We consider 11 crystals of space group P3m1. Their mean nearest-neighbour distance, density and formation energy were calculated with the unnamed code at the r2SCAN level and are listed below. The mean atomic mass is not a result of the calculations. It follows directly from the chemical formula.

```
crystal      mean atomic mass (u)  mean nearest-neighbour distance (Å)  density (g/cm³)  formation energy (eV/atom)
ZrHf2VN4                       69                                 2.21             10.5                      −1.587
Al6PN5                         22                                 1.93              3.1                      −1.287
Y3Sc2InSb6                    100                                 3.01              5.9                      −1.028
HfMoN                          96                                 2.16             11.7                      −0.846
Ga6PN5                         43                                 1.98              5.7                      −0.473
AlGa3In2As6                    76                                 2.48              5.1                      −0.434
Al3CoCu                        41                                 2.41              4.9                      −0.387
ScIn4SbAs5N                    85                                 2.53              5.2                      −0.198
In6PN5                         66                                 2.20              6.4                      −0.051
Si4Ge2PbC3                     50                                 2.11              5.5                       0.078
Cu2AgRu                        84                                 2.58             10.3                       0.297
```

Of the crystals listed, Y3Sc2InSb6 has the largest mean nearest-neighbour distance, 3.01 Å, and Al6PN5 the smallest, 1.93 Å. In general, a larger mean nearest-neighbour distance goes together with a higher mean atomic mass. AlGa3In2As6 and HfMoN form an exception: with mean nearest-neighbour distance values of 2.48 Å and 2.16 Å, the mean atomic mass of AlGa3In2As6 (76 u) is lower than that of HfMoN (96 u). Along Al6PN5 1.93 Å, Ga6PN5 1.98 Å, In6PN5 2.20 Å, where one element descends its group, the mean nearest-neighbour distance rises steadily.